For 13 crystals that contain silicon, this entry gives volume per atom and minimum optical phonon frequency as obtained from HSE06 calculations in the unnamed code. Being fixed by the formula, the mean atomic mass is listed for reference and was not calculated.

| crystal | structure | volume per atom (Å³) | min. optical phonon at Γ (cm⁻¹) | mean atomic mass (u) |
|---|---|---|---|---|
| Si6GeC5 | P31m | 11.7 | 189 | 25 |
| Ti2WSi2 | P4/mbm | 14.5 | 95 | 67 |
| ZrNi6Si4 | P-6m2 | 12.0 | 123 | 51 |
| Mg2Si | antifluorite | 21.2 | 264 | 26 |
| VSi2 | Fddd | 12.4 | 214 | 36 |
| Pt4SiGe | P4/mmm | 15.9 | 73 | 147 |
| MgSiAs2 | I-42d | 23.4 | 84 | 51 |
| CaSiAs2 | I-42d | 24.2 | 51 | 55 |
| CoSi2 | fluorite | 12.4 | 341 | 38 |
| Pd3PtSi8 | Pm-3m | 15.9 | 57 | 62 |
| SiGe | P3m1 | 21.4 | 62 | 50 |
| MoSi2 | Cmcm | 13.4 | 156 | 51 |
| WMoSi2C4 | P3m1 | 11.4 | 86 | 48 |

The minimum optical phonon frequency and the mean atomic mass mostly move in opposite directions in this table. Against the trend, Ti2WSi2 combines a higher minimum optical phonon frequency than SiGe (95 cm⁻¹ versus 62 cm⁻¹) with a higher mean atomic mass (67 u versus 50 u). A further exception is Pt4SiGe: its minimum optical phonon frequency of 73 cm⁻¹ is higher than the 51 cm⁻¹ of CaSiAs2, yet its mean atomic mass of 147 u is higher than that of CaSiAs2 (55 u). In this set the minimum optical phonon frequency is highest for CoSi2 (341 cm⁻¹) and lowest for CaSiAs2 (51 cm⁻¹).